# Densities of states near the Fermi level computed for crystals that contain gold

This table lists the densities of states near the Fermi level of 15 crystals that contain gold, calculated with MS2 in VASP 6.6.1. All calculations start from structures previously relaxed with PBE. Mean atomic masses are derived from the formulas and do not depend on the calculations.

| crystal | structure | mean atomic mass (u) | DOS within 0.2 eV of the Fermi level (states/eV per atom) |
|---|---|---|---|
| InCuAu2 | P4/mmm | 143.1 | 0.30 |
| AuBiTe2 | P3m1 | 165.3 | 0.27 |
| AuPbO2 | P6_3/mmc | 109.0 | 0.36 |
| InCoAu2Sn | P3m1 | 137.3 | 0.53 |
| InNiAu2Sn | P3m1 | 137.2 | 0.42 |
| CuAu | WC type | 130.3 | 0.31 |
| SrZrAu2Se4 | Imm2 | 111.1 | 0.14 |
| CuAu | CsCl type | 130.3 | 0.32 |
| ZrAu2PbSe4 | Imm2 | 126.0 | 0.19 |
| Cs2AuF4 | I4/mmm | 77.0 | 0.39 |
| LaAu2Si2 | I4/mmm | 117.8 | 0.27 |
| InAu3O2 | R-3m | 123.0 | 0.02 |
| AlAu | R-3m | 112.0 | 0.35 |
| CuAu | P4/mmm | 130.3 | 0.31 |
| InAu2PdSn | P3m1 | 146.8 | 0.31 |

The values of the mean atomic mass and of the density of states near the Fermi level appear unrelated across these crystals. For the 3 crystals that contain tin, the density of states near the Fermi level averages 0.42 states/eV per atom. The other crystals average 0.27 states/eV per atom. Although their mean atomic mass is almost equal, 109.0 u for AuPbO2 and 111.1 u for SrZrAu2Se4, the density of states near the Fermi level differs markedly: 0.36 states/eV per atom against 0.14 states/eV per atom. The density of states near the Fermi level ranges from 0.02 states/eV per atom for InAu3O2 to 0.53 states/eV per atom for InCoAu2Sn.